Band gap and effective electron mass across crystals that contain oxygen

Below are TPSS values of band gap and effective electron mass for 9 crystals that contain oxygen, obtained with VASP 6.6.1. Structures were relaxed beforehand with PBE. The mean atomic mass is not a calculated result but follows from the formula.

| crystal | structure | mean atomic mass (u) | band gap (eV) | electron mass (mₑ) |
|---|---|---|---|---|
| SiGe2SnO8 | P-1 | 35.00 | 1.603 | 0.23 |
| TiGeO3 | cubic perovskite | 33.70 | 2.054 | 0.28 |
| AlInO3 | R32 | 37.96 | 2.396 | 0.25 |
| LiPb2IO6 | Fm-3m | 64.42 | 2.443 | 0.83 |
| ZrHf2Pb3O9 | Pm | 80.92 | 2.637 | 0.33 |
| Ba2WTeO8 | I-4 | 59.51 | 3.268 | 0.98 |
| SrHfAl2O6 | R32 | 41.61 | 3.787 | 0.61 |
| NaLiAl2O4 | Pc | 18.49 | 4.194 | 0.44 |
| MgZr2O5 | Cmcm | 35.84 | 4.471 | 1.54 |

The effective electron mass ranges from 0.23 mₑ for SiGe2SnO8 to 1.54 mₑ for MgZr2O5. Crystals with a larger band gap mostly have a larger effective electron mass as well. Counter to this, the effective electron mass of NaLiAl2O4 (0.44 mₑ) is smaller than that of LiPb2IO6 (0.83 mₑ), although NaLiAl2O4 has the larger band gap (4.194 eV against 2.443 eV). Similar band gap (2.396 eV for AlInO3, 2.443 eV for LiPb2IO6) does not imply similar effective electron mass here: 0.25 mₑ against 0.83 mₑ.